The table below lists the volume per atom and density of 17 crystals that contain barium, calculated with PBEsol in VASP 6.6.1. Unlike the other columns, the mean atomic mass followed directly from the formula.

| crystal | structure | volume per atom (Å³) | density (g/cm³) | mean atomic mass (u) |
|---|---|---|---|---|
| BaGa2Ir2 | I4/mmm | 20.03 | 11 | 132 |
| Ba2IrO4 | I4/mmm | 15.23 | 8 | 76 |
| Ba2V3Tl5O12 | R-3m | 16.23 | 8 | 75 |
| BaSn5 | P6/mmm | 29.14 | 7 | 122 |
| BaZrO3 | I4/mcm | 14.69 | 6 | 55 |
| BaTiO3 | Cm | 12.85 | 6 | 47 |
| BaTe | P4/nmm | 36.66 | 6 | 132 |
| BaZn | CsCl type | 32.31 | 5 | 101 |
| BaTe | NiAs type | 42.89 | 5 | 132 |
| BaH2 | P6_3/mmc | 16.43 | 5 | 46 |
| BaMgAsF | P4/nmm | 22.82 | 5 | 64 |
| BaSi2 | CdI2 type | 24.66 | 4 | 64 |
| BaH2 | Pnma | 17.87 | 4 | 46 |
| BaTeH6 | R-3 | 13.17 | 4 | 34 |
| BaTe | P6_3/mmc | 52.15 | 4 | 132 |
| BaS | zinc blende | 42.44 | 3 | 85 |
| BaTeH6 | P-1 | 23.26 | 2 | 34 |

- As a tendency, a higher mean atomic mass went with a larger volume per atom in this table.
- Comparing Ba2IrO4 with BaTeH6 (P-1) gave an exception. Ba2IrO4 had a higher mean atomic mass, 76 u against 34 u, and still a volume per atom that was smaller, 15.23 Å³ against 23.26 Å³.
- Of the crystals in the table, BaTe (P6_3/mmc) had the largest volume per atom (52.15 Å³) and BaTiO3 the smallest volume per atom (12.85 Å³).